# Fermi velocity, density of states near the Fermi level and mean nearest-neighbour distance of selected crystals of space group P4mm

Calculated values of Fermi velocity, density of states near the Fermi level and mean nearest-neighbour distance are tabulated for 8 crystals of space group P4mm. The method is PBE and the program SIESTA 5.4.2. The mean atomic mass is not a calculated result. It follows from the formula.

```
crystal   mean Fermi velocity (×10⁵ m/s)  mean atomic mass (u)  DOS within 0.2 eV of the Fermi level (states/eV per atom)  mean nearest-neighbour distance (Å)
CuBiO2                              5.16                  76.1                                                        0.2                                2.148
Pd2SiGe                             7.20                  78.4                                                        0.3                                2.550
Cu2PtRh                             2.73                 106.3                                                        1.2                                2.583
TiAlPtRu                            3.34                  92.7                                                        0.5                                2.658
PtRhRu2                             4.61                 125.0                                                        1.2                                2.682
PtRhIr2                             4.67                 170.6                                                        1.1                                2.711
PtRhMo2                             4.66                 122.5                                                        0.7                                2.714
TiTaW2                              4.16                 149.1                                                        1.2                                2.763
```

The mean nearest-neighbour distance ranges from 2.148 Å for CuBiO2 to 2.763 Å for TiTaW2. There is a general tendency for the mean atomic mass to increase with the mean nearest-neighbour distance.

TiAlPtRu and Cu2PtRh go against this: TiAlPtRu has the larger mean nearest-neighbour distance (2.658 Å against 2.583 Å), yet its mean atomic mass is lower (92.7 u against 106.3 u). PtRhIr2 and PtRhMo2 have nearly the same mean nearest-neighbour distance (2.711 Å and 2.714 Å) but clearly different mean atomic masses (170.6 u and 122.5 u).